Below are 6 crystals of space group P6/mmm that contain tin with their Drude plasma energy, elastic constant C12 and lattice parameter c, all calculated with PBEsol using the unnamed plane-wave code.

| crystal | Drude plasma energy (eV) | C12 (GPa) | c (Å) |
|---|---|---|---|
| Ni3Sn2Sb | 5.1 | 100.2 | 4.2347 |
| In2Ni3Sn | 5.0 | 113.2 | 4.3720 |
| Ni3AuSn2 | 4.6 | 121.8 | 4.1950 |
| Ni3CuSn2 | 4.6 | 113.9 | 4.2247 |
| InNi3Sn2 | 4.4 | 100.2 | 4.2162 |
| CoSn | 4.3 | 111.4 | 4.1703 |

In this table, elastic constant C12 and lattice parameter c show no clear relation.